Results for crystals of space group P1 that contain sulfur, lattice parameter a and lattice parameter b

Below are lattice parameter a and lattice parameter b for 14 crystals of space group P1 that contain sulfur. Every value comes from PET-OMat-S+D3(BJ) calculations done in UPET.

\begin{tabular}{lrr}
\hline
crystal & a (Å) & b (Å) \\
\hline
GeSeS & 6.1858 & 6.27 \\
W4Se3S5 & 5.5373 & 6.39 \\
SnSeS & 6.5060 & 6.51 \\
GaIn3S6 & 6.6864 & 6.76 \\
In4Cu4TeSe3S4 & 6.9702 & 6.96 \\
InCuTeS & 7.1525 & 7.15 \\
Bi3Sb3Te3Se4S2 & 7.2072 & 7.22 \\
ZrHfS4 & 6.7646 & 7.25 \\
Mg3Zn3Hg2Se4S4 & 7.0242 & 8.12 \\
Mg5ZnHg2Se4S4 & 7.1112 & 8.20 \\
Zn3Cd8HgSe10S2 & 8.1045 & 8.41 \\
Bi6Sb2Te10SeS & 8.6304 & 8.63 \\
Zn10TeSe3S6 & 5.5322 & 8.74 \\
Zn10Te3SeS6 & 5.6169 & 8.87 \\
\hline
\end{tabular}

The largest lattice parameter a in the table belongs to Bi6Sb2Te10SeS (8.6304 Å), the smallest lattice parameter a to Zn10TeSe3S6 (5.5322 Å). Knowing the lattice parameter b of a crystal here says little about its lattice parameter a. The 3 crystals that contain mercury have a mean lattice parameter a of 7.4133 Å, against 6.6172 Å for the rest.